Table of mean nearest-neighbour distance, band gap, surface energy and electron affinity for films with (001) faces

None of the values in this table are measured. The mean nearest-neighbour distance, band gap, surface energy and electron affinity of these 15 films with (001) faces come from PBE calculations carried out in GPAW 26.7.0.

```
crystal,crystal structure,film,mean nearest-neighbour distance (Å),band gap (eV),surface energy (J/m²),electron affinity (eV)
Na3PSe4(001),P-42_1c,11.2 Å,2.5212,1.52,0.23,3.937
BaZrS3(001),Pnma,14.1 Å,2.5963,1.08,0.48,4.622
SnO2(001),rutile,9.7 Å,2.0210,0.54,1.76,6.004
NaMnF4(001),P2_1/c,11.2 Å,1.9309,1.53,0.24,4.960
NaVO3(001),C2/c,8.4 Å,1.8228,2.92,0.35,3.630
Na2SO4(001),Fddd,15.6 Å,1.7469,4.75,0.29,2.227
GaAs(001),Pa-3,10.6 Å,2.4452,0.55,0.40,4.230
MgTi2O5(001),Cmcm,15.2 Å,1.8709,2.20,1.07,3.914
CsAlBr4(001),Pnma,10.3 Å,2.5823,4.30,0.03,2.663
Nb3N5(001),Cmcm,5.2 Å,1.9309,0.50,1.50,4.877
KF(001),rock salt,13.6 Å,2.6886,5.17,0.18,0.807
GeO2(001),P4_32_12,5.5 Å,1.7316,2.00,1.43,6.113
TiCu4S4(001),I-42m,21.4 Å,2.3135,0.98,0.26,4.594
TlBr(001),rock salt,6.8 Å,3.1163,3.01,0.05,2.489
PbSe(001),rock salt,18.6 Å,2.9269,0.85,0.16,3.686
```

If we sort the table by electron affinity, GeO2(001) comes out on top with 6.113 eV and KF(001) at the bottom with 0.807 eV. In most cases, going to a crystal with a larger band gap brings a smaller electron affinity. GeO2(001) and GaAs(001) run against this: GeO2(001) has the larger band gap (2.00 eV against 0.55 eV), yet its electron affinity is larger (6.113 eV against 4.230 eV).